Films with (111) faces that contain nickel: surface energy and mean nearest-neighbour distance

The table lists 7 films with (111) faces that contain nickel with their surface energy and mean nearest-neighbour distance. All values come from EAM calculations run in LAMMPS 22 Jul 2025.

```
crystal     crystal structure   film  surface energy (J/m²)  mean nearest-neighbour distance (Å)
NiAg3(111)         Cu3Au type  9.2 Å                  1.011                                 2.73
NiAu3(111)         Cu3Au type  6.8 Å                  1.040                                 2.71
Al3Ni(111)         Cu3Au type  6.7 Å                  1.265                                 2.62
Ni(111)                   fcc  4.1 Å                  1.436                                 2.47
NiCu3(111)         Cu3Au type  8.2 Å                  1.540                                 2.52
Fe3Ni(111)         Cu3Au type  6.0 Å                  1.622                                 2.45
FeNi3(111)         Cu3Au type  6.1 Å                  1.663                                 2.49
```

In the table, FeNi3(111) has the highest surface energy. That value is 1.663 J/m². At the other end sits NiAg3(111), with 1.011 J/m². Put the mean nearest-neighbour distance next to the surface energy. Where the mean nearest-neighbour distance is larger, the surface energy is mostly lower. Compare NiCu3(111) with Ni(111). The mean nearest-neighbour distance is 2.52 Å for NiCu3(111) and 2.47 Å for Ni(111). The surface energy is 1.540 J/m² for NiCu3(111) and 1.436 J/m² for Ni(111). So here the trend breaks, since the surface energy of NiCu3(111) is higher.